This table brings together the density and mean nearest-neighbour distance of 11 crystals that contain gallium. The numbers come from calculations with PET-MAD-S 1.6 in UPET. Mean atomic masses are included for reference. They come from the formulas, not from the calculations.

| crystal | structure | mean atomic mass (u) | density (g/cm³) | mean nearest-neighbour distance (Å) |
|---|---|---|---|---|
| AlGa2InSb4 | Pm | 96 | 5.22 | 2.680 |
| LiGa2Ir | Heusler | 85 | 10.22 | 2.614 |
| GaInAu2O4 | C2/m | 80 | 9.98 | 2.040 |
| GaIn3As2P2 | P-4m2 | 78 | 5.07 | 2.530 |
| AlGa5SbP5 | Cm | 54 | 4.18 | 2.379 |
| AlGaIn2N4 | I-4 | 48 | 6.09 | 1.972 |
| Ga5InN6 | P3m1 | 46 | 6.29 | 1.958 |
| AlGa2P3 | Imm2 | 43 | 3.53 | 2.361 |
| Sc2AlGaIn2N6 | Pm | 42 | 6.37 | 2.158 |
| ScAlGa4N6 | Cm | 36 | 5.15 | 1.937 |
| Al3Ga2BN6 | P31m | 26 | 4.44 | 1.773 |

The mean atomic mass and the mean nearest-neighbour distance follow each other fairly well. A higher mean atomic mass usually means a larger mean nearest-neighbour distance. Not every crystal fits, though. GaInAu2O4 has a mean atomic mass of 80 u against 54 u for AlGa5SbP5, but its mean nearest-neighbour distance, at 2.040 Å, is smaller than the 2.379 Å of AlGa5SbP5.